### Exercise: comparing maximum shift of a host atom, maximum atomic spin moment, maximum gap near the Fermi level and defect formation energy across point defects in crystals that contain tellurium

We start from a table of 7 point defects in crystals that contain tellurium. For each one it gives the maximum shift of a host atom, maximum atomic spin moment, maximum gap near the Fermi level and defect formation energy, as calculated with r2SCAN in VASP.

| crystal | crystal structure | defect | max. shift of a host atom (Å) | max. spin moment of an atom (μB) | max. gap near the Fermi level (eV) | defect formation energy (eV) |
|---|---|---|---|---|---|---|
| CrGeTe3 | – | Te-on-Cr antisite, sheet, cell of 30 atoms | 0.244 | 3.5 | 0.813 | 2.29 |
| Cs2TeCl6 | Fm-3m | Te-on-Cl antisite, cell of 36 atoms | 0.172 | 0.5 | 1.837 | 2.87 |
| Rb2TeBr6 | Fm-3m | Br vacancy, cell of 35 atoms | 0.290 | 0.4 | 0.812 | 1.66 |
| KInTe2 | I4/mcm | K-on-In antisite, cell of 32 atoms | 0.487 | 0.2 | 1.347 | 1.48 |
| BiSb3Te2Se4 | – | Bi-on-Se antisite (site 2 of 4), sheet, cell of 20 atoms | 0.260 | 0.2 | 0.681 | 0.97 |
| LiInTe2 | I-42d | Li vacancy, cell of 31 atoms | 0.150 | 0.1 | 1.816 | 2.97 |
| MgTe | wurtzite | Li interstitial, cell of 37 atoms | 0.255 | 0.0 | 2.214 | 1.00 |

- Crystals with a higher defect formation energy mostly have a smaller maximum shift of a host atom.
- Check the Br vacancy in Rb2TeBr6 and the Li interstitial in MgTe for yourself. The Br vacancy in Rb2TeBr6 has the higher defect formation energy (1.66 eV, against 1.00 eV for the Li interstitial in MgTe), yet its maximum shift of a host atom (0.290 Å) is larger than that of the Li interstitial in MgTe (0.255 Å).
- The trend also fails for the K-on-In antisite in KInTe2 and the Bi-on-Se antisite in BiSb3Te2Se4: the K-on-In antisite in KInTe2 has the higher defect formation energy of the two (1.48 eV against 0.97 eV), but its maximum shift of a host atom is larger, 0.487 Å compared with 0.260 Å for the Bi-on-Se antisite in BiSb3Te2Se4.
- In this set, no crystal has a maximum shift of a host atom above that of the K-on-In antisite in KInTe2 (0.487 Å), and none has one below that of the Li vacancy in LiInTe2 (0.150 Å).

The defect energies assume that atoms are exchanged with the pure elements, and the defects carry no charge.